Minimum direct gap and effective electron mass for a set of crystals that contain gallium

The table below lists the minimum direct gap and effective electron mass of 16 crystals that contain gallium, calculated with PBE in FLEUR MaX-R8.1. Before these calculations, the structures were relaxed with PBEsol.

| crystal | minimum direct gap (eV) | electron mass (mₑ) |
|---|---|---|
| YGaP2 (P3m1) | 1.172 | 0.12 |
| AlGaInP3 (P3m1) | 1.160 | 0.13 |
| AlGaSbP (Pmm2) | 0.401 | 0.16 |
| GaN (wurtzite) | 1.950 | 0.17 |
| GaP (wurtzite) | 1.395 | 0.18 |
| GaBiO3 (cubic perovskite) | 1.970 | 0.20 |
| YGaN2 (P-4m2) | 1.819 | 0.22 |
| Al2GaInO6 (P-3m1) | 2.858 | 0.28 |
| GaBP2 (R3m) | 1.250 | 0.32 |
| Sc2GaN3 (P-3m1) | 2.008 | 0.40 |
| TaGaC2 (P6_3mc) | 1.218 | 0.41 |
| LiGaS2 (R-3m) | 1.603 | 0.45 |
| ScGaCu2O4 (P-3m1) | 1.617 | 0.48 |
| GaF3 (R-3c) | 5.138 | 0.51 |
| ScGaO3 (cubic perovskite) | 2.145 | 0.68 |
| Cs2LiGaCl6 (R-3m) | 3.160 | 0.80 |

As a rule, though with some exceptions, the crystals with the larger effective electron masses also have the larger minimum direct gaps. For TaGaC2 (effective electron mass 0.41 mₑ, minimum direct gap 1.218 eV) and GaN (effective electron mass 0.17 mₑ, minimum direct gap 1.950 eV), the tendency fails: the larger effective electron mass belongs to TaGaC2, yet its minimum direct gap is smaller.

A further case of this kind is ScGaCu2O4 compared with Al2GaInO6. Although ScGaCu2O4 has the larger effective electron mass of the two, at 0.48 mₑ against 0.28 mₑ, its minimum direct gap is smaller, at 1.617 eV against 2.858 eV. Cs2LiGaCl6 shows the largest effective electron mass in the table (0.80 mₑ), while the smallest belongs to YGaP2 (0.12 mₑ). For the 5 crystals in the table that contain phosphorus, the mean effective electron mass comes to 0.18 mₑ. The remaining crystals have a mean of 0.42 mₑ.